Calculated formation energies of crystals of three elements

Calculations with VASP at the PBEsol level yielded the formation energies reported below for 12 crystals of three elements. The mean atomic mass is not a calculated result but follows directly from the chemical formula.

\begin{tabular}{lrr}
\hline
crystal & mean atomic mass (u) & formation energy (eV/atom) \\
\hline
Ti4MoN3 (P6\_3/mmc) & 41.2 & -1.47 \\
Pt6Si2Pb (P-6) & 159.3 & -0.42 \\
WMoSi4 (P2\_1/m) & 65.4 & -0.53 \\
Zr2MoN3 (P-3m1) & 53.4 & -1.41 \\
CoNi4Si10 (I4/m) & 38.3 & -0.50 \\
ZrTaW (Imma) & 152.0 & 0.30 \\
HfTi5Si4 (P4/m) & 53.0 & -0.82 \\
NiPtGe2 (P2\_1/m) & 99.8 & -0.45 \\
In2TeS2 (I4\_1md) & 84.3 & -0.45 \\
LaAl2Pd2 (P4/nmm) & 81.1 & -0.85 \\
In4Ag3Sn (Pm) & 112.7 & 0.01 \\
MnCu4Sn (R3m) & 71.3 & 0.05 \\
\hline
\end{tabular}

A higher formation energy is mostly found in crystals whose mean atomic mass is also higher. This trend does not hold for every pair, however. Of Zr2MoN3 and CoNi4Si10, Zr2MoN3 has the higher mean atomic mass (53.4 u against 38.3 u), yet its formation energy (−1.41 eV/atom) is lower than that of CoNi4Si10 (−0.50 eV/atom). For the 3 crystals that contain molybdenum, the mean formation energy amounts to −1.14 eV/atom, whereas the other crystals have a mean of −0.35 eV/atom.